Poisson's ratio, transverse speed of sound, minimum direct gap and shear modulus of crystals that contain barium

None of the values below were measured. The Poisson's ratio, transverse speed of sound, minimum direct gap and shear modulus of these 8 crystals that contain barium were calculated with PBE+D3(BJ) in CP2K.

```
crystal  structure  Poisson's ratio  transverse speed of sound (km/s)  minimum direct gap (eV)  shear modulus (GPa)
BaHgO2        R-3m           0.3904                               1.3                      2.8                11.31
BaCl2     fluorite           0.3241                               1.9                      5.6                12.18
BaCl2         Pnma           0.3230                               1.8                      5.3                12.55
BaCl2        P-62m           0.3086                               2.0                      4.7                15.34
K2BaS2       P-3m1           0.2826                               2.2                      2.8                14.14
Ba3Si2    P4_32_12           0.2810                               1.9                      0.5                17.44
Ba3Ge2    P4_32_12           0.2712                               1.7                      0.4                16.16
BaO      rock salt           0.2523                               2.7                      2.0                42.35
```

Where the Poisson's ratio is higher, the minimum direct gap is mostly larger too. BaHgO2 and BaCl2 (Pnma) go against this tendency. BaHgO2 has the higher Poisson's ratio (0.3904 against 0.3230), yet its minimum direct gap is smaller than that of BaCl2 (Pnma): 2.8 eV compared with 5.3 eV. K2BaS2 and Ba3Si2 have nearly the same Poisson's ratio, 0.2826 and 0.2810, but clearly different minimum direct gaps: 2.8 eV and 0.5 eV. Looking at minimum direct gap alone, BaCl2 (fluorite) leads with 5.6 eV, and Ba3Ge2 trails with 0.4 eV. For minimum direct gap, the 3 crystals that contain chlorine average 5.2 eV, against 1.7 eV for the others.